Summary of ionisation energy, mean nearest-neighbour distance, electron affinity and band gap for films with (110) faces

The table below lists the ionisation energy, mean nearest-neighbour distance, electron affinity and band gap of 7 films with (110) faces. All values were calculated with r2SCAN in VASP.

```
crystal,crystal structure,film,ionisation energy (eV),mean nearest-neighbour distance (Å),electron affinity (eV),band gap (eV)
MgO(110),zinc blende,21.2 Å,5.759,1.9524,2.15,3.612
ZrHfO4(110),I4_1/a,3.6 Å,6.420,1.9848,2.22,4.199
BaWO4(110),I4_1/amd,8.5 Å,7.374,1.9354,2.63,4.745
AlN(110),zinc blende,10.8 Å,5.747,1.8491,2.63,3.113
GaCuSe2(110),I-42d,7.9 Å,5.289,2.3608,3.86,1.425
BN(110),zinc blende,3.8 Å,6.450,1.4821,5.38,1.065
SnO2(110),rutile,13.5 Å,7.822,2.0274,6.47,1.353
```

No consistent pattern links the ionisation energy to the mean nearest-neighbour distance here. At the upper end of the mean nearest-neighbour distance values is GaCuSe2(110), with 2.3608 Å. At the lower end is BN(110), with 1.4821 Å. Although ZrHfO4(110) and BN(110) share almost the same ionisation energy (6.420 eV against 6.450 eV), the mean nearest-neighbour distance of ZrHfO4(110) is 1.9848 Å and that of BN(110) is 1.4821 Å.